### Calculated band gaps of crystals that contain antimony

Below you will find 8 crystals that contain antimony, together with their band gaps. These numbers were calculated using VASP 6.6.1 and PBE0. Before these calculations, the crystal structures were relaxed with a different method, PBE+D3(BJ). Bear in mind that the mean atomic mass needs no calculation of this kind, since it comes straight from the formula.

| crystal | structure | mean atomic mass (u) | band gap (eV) |
|---|---|---|---|
| Bi3SbTe6 | R3m | 151 | 0.84 |
| BiSbTe3 | R3m | 143 | 0.96 |
| BiSb3Te3Se3 | R3m | 119 | 0.92 |
| Bi3SbS6 | R3m | 94 | 1.50 |
| BiSbS2Br2 | Pmn2_1 | 92 | 3.08 |
| CuSbP2Se6 | P-31c | 72 | 2.15 |
| Sb2S3 | R-3m | 68 | 1.07 |
| SbI3Cl8 | P-1 | 66 | 2.74 |

The band gap ranges from 0.84 eV for Bi3SbTe6 up to 3.08 eV for BiSbS2Br2. In most cases, a crystal whose mean atomic mass is higher has a smaller band gap. Compared with Sb2S3, BiSbS2Br2 has the higher mean atomic mass (92 u against 68 u), yet its band gap of 3.08 eV is larger than the 1.07 eV of Sb2S3. Averaged over the 3 crystals that contain tellurium, the band gap is 0.91 eV, compared with 2.11 eV for the remaining crystals.